Calculated density of states near the Fermi level and maximum shift of a host atom of point defects in crystals that contain indium

For 13 point defects in crystals that contain indium, the table reports the density of states near the Fermi level and maximum shift of a host atom. All entries come from PBEsol calculations that we run in the unnamed plane-wave code.

| crystal | crystal structure | defect | DOS within 0.4 eV of the Fermi level (states/eV per atom) | max. shift of a host atom (Å) |
|---|---|---|---|---|
| Ac3In | P6_3/mmc | In vacancy, cell of 23 atoms | 1.25 | 0.08 |
| Sc3InO | Pm-3m | O vacancy, cell of 34 atoms | 0.75 | 0.02 |
| ScInCu | P6_3/mmc | Sc interstitial, cell of 37 atoms | 0.68 | 1.01 |
| Al3In | I4/mmm | Al vacancy (site 1 of 2), cell of 35 atoms | 0.44 | 0.22 |
| GaInSb2 | Cm | In vacancy (10-fold site), cell of 31 atoms | 0.43 | 0.37 |
| Ca2In8Ag | P4/mmm | In vacancy (site 1 of 3), cell of 32 atoms | 0.42 | 0.13 |
| In4Te3 | R-3m | In-on-Te antisite (site 2 of 2), cell of 28 atoms | 0.41 | 0.19 |
| In4CuAg | I422 | Cu-on-In antisite, cell of 24 atoms | 0.40 | 0.13 |
| Sc4InN3 | P6_3/mmc | Sc-on-In antisite, cell of 48 atoms | 0.39 | 0.07 |
| Hf2InN | P6_3/mmc | In interstitial, cell of 33 atoms | 0.35 | 0.92 |
| AlInSbN | P3m1 | N vacancy, cell of 35 atoms | 0.24 | 0.89 |
| In4AgSbSe8 | R3m | Se vacancy (next to 1 Ag and 3 In), cell of 27 atoms | 0.22 | 0.85 |
| InCu3O2 | R-3m | In vacancy, cell of 23 atoms | 0.17 | 0.11 |

The table spans maximum shift of a host atom values between 0.02 Å, for the O vacancy in Sc3InO, and 1.01 Å, for the Sc interstitial in ScInCu. No systematic connection between maximum shift of a host atom and density of states near the Fermi level appears in these data. The 3 crystals that contain antimony have a mean maximum shift of a host atom of 0.70 Å, and the remaining ones a mean maximum shift of a host atom of 0.29 Å.